## Summary of minimum direct gap and mean nearest-neighbour distance for single layers that contain selenium

The minimum direct gap and mean nearest-neighbour distance of 16 single layers that contain selenium were calculated with VASP at the rSCAN level and are collected in the table.

| crystal | minimum direct gap (eV) | mean nearest-neighbour distance (Å) |
|---|---|---|
| GeSe | 2.775 | 2.54 |
| SnSe | 2.740 | 2.72 |
| GaSe | 2.475 | 2.46 |
| PbSe | 2.399 | 2.79 |
| InSe | 1.966 | 2.65 |
| WSe2 | 1.644 | 2.53 |
| CdSe | 1.616 | 2.55 |
| MoSe2 | 1.529 | 2.53 |
| ZrSe2 | 1.333 | 2.72 |
| BiSbSe3 | 1.275 | 2.86 |
| InSbTe2Se | 1.048 | 2.90 |
| In3BiTe3Se3 | 0.840 | 2.78 |
| BiAs3Te3Se3 | 0.834 | 2.68 |
| SbAsTe2Se | 0.734 | 2.86 |
| GeBi2Te3Se | 0.607 | 2.99 |
| GeSb2Te3Se | 0.574 | 2.94 |

In most cases a crystal with a larger mean nearest-neighbour distance has a smaller minimum direct gap. Not every pair fits. SnSe has a mean nearest-neighbour distance of 2.72 Å and MoSe2 one of 2.53 Å, yet the minimum direct gap of SnSe (2.740 eV) is larger than that of MoSe2 (1.529 eV).